VASP 6.6.1 was used with r2SCAN for all entries. The table holds band gap, electron affinity and ionisation energy. It covers 12 films that contain sulfur. Before these calculations, the structures were relaxed. The method for that step was PBE.

| crystal | crystal structure | film | band gap (eV) | electron affinity (eV) | ionisation energy (eV) |
|---|---|---|---|---|---|
| SnPbTeS(11-20) | R3m | 8.8 Å | 1.16 | 3.57 | 4.7 |
| NaSbSeS(11-20) | R3m | 10.2 Å | 1.26 | 3.59 | 4.8 |
| SnPbSeS(11-20) | R3m | 4.3 Å | 1.63 | 3.27 | 4.9 |
| Pb2TeS(11-20) | R-3m | 8.9 Å | 1.49 | 3.46 | 5.0 |
| PtS(101) | P4_2/mmc | 18.3 Å | 0.61 | 5.05 | 5.7 |
| Mg2Zn8Te5S5(11-20) | – | 8 Å, Te at the surface | 2.77 | 3.10 | 5.9 |
| Li3PS4(100) | I-42m | 14.0 Å | 2.32 | 3.72 | 6.0 |
| CdS(10-10) | wurtzite | 10.9 Å | 1.82 | 4.38 | 6.2 |
| BiSI(010) | Pnma | 8.3 Å | 2.44 | 3.79 | 6.2 |
| MgZnSeS(11-20) | P3m1 | 8.1 Å | 3.13 | 3.28 | 6.4 |
| ZnS(11-20) | R3m | 5.8 Å | 3.14 | 3.30 | 6.4 |
| Si4SO7(110) | – | 12 Å, S at the surface | 3.56 | 3.86 | 7.4 |

Among these crystals, Si4SO7(110) has the largest band gap. PtS(101) has the smallest one. There is a trend here. Where the band gap is larger, the ionisation energy is mostly higher as well. Not every pair fits. Mg2Zn8Te5S5(11-20) has the larger band gap, 2.77 eV compared with 1.82 eV for CdS(10-10). Its ionisation energy, 5.9 eV, is lower than the 6.2 eV of CdS(10-10). Consider the crystals that contain zinc. There are 3 of them. On average their band gap is 3.01 eV, against 1.81 eV for the others.